For 10 films that contain nitrogen, the ionisation energy, surface energy and band gap were calculated with PBE using GPAW 26.7.0 and are given below.

\begin{tabular}{lrrrrr}
\hline
crystal & crystal structure & film & ionisation energy (eV) & surface energy (J/m²) & band gap (eV) \\
\hline
BN(11-20) & wurtzite & 5.1 Å & 6.6 & 2.09 & 3.93 \\
Si2CN4(100) & Aea2 & 8.3 Å & 6.5 & 1.20 & 3.64 \\
BeSiN2(110) & I-42d & 5.8 Å & 6.2 & 2.35 & 2.96 \\
GaAlN2(11-20) & P3m1 & 4.8 Å & 5.5 & 2.14 & 1.53 \\
Sc3In2N5(010) & Immm & 6.9 Å & 4.0 & 0.96 & 1.23 \\
ZnSiN2(11-20) & R3m & 7.7 Å & 5.5 & 1.02 & 1.21 \\
AlB2N3(010) & Cm & 4.0 Å & 5.2 & 2.10 & 1.01 \\
InAlN2(110) & I-42d & 6.7 Å & 5.2 & 1.70 & 0.92 \\
CsLaNF(11-20) & R3m & 5.8 Å & 1.9 & 0.44 & 0.63 \\
InN(11-20) & wurtzite & 7.2 Å & 5.4 & 1.25 & 0.52 \\
\hline
\end{tabular}

- In most cases, the band gap is larger where the ionisation energy is higher.
- Compared with Sc3In2N5(010), InN(11-20) has a higher ionisation energy, 5.4 eV against 4.0 eV, and nevertheless a smaller band gap, 0.52 eV against 1.23 eV.
- A mean band gap of 0.89 eV is found for the 3 crystals that contain indium, against 2.13 eV for all others.